### Results for crystals that contain germanium: density and volume per atom

For 20 crystals that contain germanium, the density and volume per atom were calculated with Tersoff, using LAMMPS 22 Jul 2025, and are collected in the table below. The mean atomic mass in the table is fixed by the formula of each crystal, so no calculation is needed for it.

```
crystal,structure,density (g/cm³),mean atomic mass (u),volume per atom (Å³)
Si9Ge,I-4m2,2.665,32.54,20.27
Si7Ge,R3m,2.748,33.65,20.34
Si5Ge,C2/m,2.885,35.51,20.43
Si3Ge,Pm,3.155,39.22,20.64
Si2Ge,C2/m,3.419,42.93,20.85
Si2Ge,P-3m1,3.419,42.93,20.85
Si3Ge2,Imm2,3.627,45.90,21.02
SiGe,I2_12_12_1,3.930,50.36,21.28
SiGe,P-3m1,3.929,50.36,21.28
SiGe,Pmm2,3.930,50.36,21.28
SiGe,Pm,3.931,50.36,21.27
SiGe,Pmc2_1,3.931,50.36,21.27
SiGe,zinc blende,3.931,50.36,21.27
Si7Ge9,P3m1,4.116,53.14,21.44
Si3Ge5,P3m1,4.299,55.93,21.60
SiGe3,P-3m1,4.655,61.49,21.94
SiGe3,R3m,4.655,61.49,21.94
SiGe4,Imma,4.794,63.72,22.07
SiGe7,Cmm2,4.998,67.06,22.28
SiGe7,R3,5.400,67.06,20.62
```

The mean atomic mass mostly follows the volume per atom: crystals with a larger volume per atom generally show a higher mean atomic mass. The trend does not hold for SiGe (I2_12_12_1) and SiGe7 (R3). Although SiGe (I2_12_12_1) has the larger volume per atom, 21.28 Å³ compared with 20.62 Å³, its mean atomic mass of 50.36 u is lower than that of SiGe7 (R3), 67.06 u.

Si3Ge and SiGe7 (R3) almost share a volume per atom (20.64 Å³, 20.62 Å³), while their mean atomic mass values, 39.22 u and 67.06 u, lie clearly apart. Of the crystals in the table, SiGe7 (Cmm2) has the largest volume per atom (22.28 Å³) and Si9Ge has the smallest volume per atom (20.27 Å³).